Computed density of states near the Fermi level, degree of spin polarisation near the Fermi level and maximum atomic spin moment across crystals that contain copper

We calculate density of states near the Fermi level, degree of spin polarisation near the Fermi level and maximum atomic spin moment for 10 crystals that contain copper with r2SCAN+rVV10, using VASP 6.6.1, and list them below. The crystal structures come from an earlier relaxation with PBEsol.

| crystal | structure | DOS within 0.2 eV of the Fermi level (states/eV per atom) | degree of spin polarisation (%) | max. spin moment of an atom (μB) |
|---|---|---|---|---|
| MgCuO2 | P3m1 | 0.43 | 73.47 | 0.60 |
| Zn2CuO3 | I-4m2 | 0.35 | 97.33 | 0.61 |
| AlCo2Cu | P4/mmm | 0.81 | 51.75 | 1.17 |
| Co3Cu3Sn2 | Pmm2 | 0.60 | 44.24 | 1.60 |
| La2CoCuSb4 | P-4m2 | 0.44 | 20.89 | 1.71 |
| Co2Cu2Ru | I4/mmm | 0.78 | 32.27 | 1.81 |
| AlCoNiCu | P4mm | 0.66 | 44.02 | 1.86 |
| Co3Cu5 | Im-3m | 0.62 | 49.17 | 1.89 |
| AlFeCu3Pd3 | P-4m2 | 0.52 | 55.51 | 3.36 |
| CrCu5 | Cmmm | 0.40 | 4.72 | 3.58 |

At the top in density of states near the Fermi level stands AlCo2Cu with 0.81 states/eV per atom, at the bottom Zn2CuO3 with 0.35 states/eV per atom. In this set, degrees of spin polarisation near the Fermi level do not follow densities of states near the Fermi level in any clear way.